## Crystals that contain gallium: volume per atom, formation energy and band gap

For 10 crystals that contain gallium, the table reports the volume per atom, formation energy and band gap. These are calculated values: the unnamed code was used with HSE06 throughout. The mean atomic mass depends only on the formula and is listed for reference, not as a calculated result.

\begin{tabular}{lrrrrr}
\hline
crystal & structure & volume per atom (Å³) & mean atomic mass (u) & formation energy (eV/atom) & band gap (eV) \\
\hline
GaNi4Sn2Sb & I4/mmm & 16.879 & 83 & 0.0604 & 0.00 \\
GaCu7 & Fm-3m & 12.288 & 64 & -0.0717 & 0.00 \\
GaIn3P4 & Pm-3m & 19.745 & 67 & 0.0243 & 0.00 \\
AlGaIn2Te4 & I-42m & 30.854 & 105 & -0.4268 & 0.25 \\
AlGaW2S8 & Cm & 19.145 & 60 & -0.5985 & 0.55 \\
AlGa2Cd3Sb3Te3 & Cm & 31.941 & 104 & -0.3940 & 0.94 \\
GaAgSe2 & I-42d & 25.131 & 84 & -0.5804 & 1.39 \\
GaCuS2 & R-3m & 19.441 & 49 & -0.5192 & 1.61 \\
Li2Ga2Se3S & C2 & 22.517 & 53 & -1.0721 & 3.37 \\
Ga2O3 & R-3c & 9.629 & 37 & -1.9294 & 4.64 \\
\hline
\end{tabular}

AlGa2Cd3Sb3Te3 has the largest volume per atom in this set, 31.941 Å³, while Ga2O3 has the smallest, 9.629 Å³. Looking at the mean atomic mass and the volume per atom side by side, the two tend to rise together. Compare GaNi4Sn2Sb with Li2Ga2Se3S. Although GaNi4Sn2Sb has the higher mean atomic mass (83 u, against 53 u for Li2Ga2Se3S), its volume per atom of 16.879 Å³ is smaller than the 22.517 Å³ of Li2Ga2Se3S. Averaged over the 3 crystals that contain aluminium, the volume per atom is 27.313 Å³. For the remaining crystals the mean is 17.947 Å³. Not every crystal here is known to be makeable. Calculations like these cannot settle that, and some of the crystals exist only on paper.